### Calculated band gaps for crystals that contain oxygen

For 13 crystals that contain oxygen, the band gaps were calculated with BLYP in SIESTA 5.4.2 and are given in the table. The calculations were based on structures previously relaxed with PBEsol. The mean atomic mass is not a calculated result but follows from the formula.

```
crystal            band gap (eV)  mean atomic mass (u)
Y2AgAuO4 (P-6m2)            2.61                  68.3
ScNbPb2O6 (Amm2)            2.69                  64.8
Hf3TiO8 (Pmm2)              2.71                  59.3
LaScTa2O8 (Cm)              3.36                  56.1
BaSrRu2O6 (Fm-3m)           0.00                  52.3
TaAlO4 (P-4m2)              3.02                  45.3
La2ScAlO6 (R-3)             4.37                  44.6
FeCuSO (Cm)                 0.00                  41.9
CrCuSO (Pm)                 0.68                  40.9
NaNb2O5 (Cmmm)              0.00                  36.1
FeO (rock salt)             0.00                  35.9
NbVO4 (Cmmm)                0.00                  34.6
CaH2CClO3 (C2/m)            3.54                  17.2
```

Crystals that contain scandium, 3 in number, have a mean band gap of 3.47 eV. For the others the mean is 1.26 eV. No systematic connection between the band gap and the mean atomic mass can be made out from the values listed.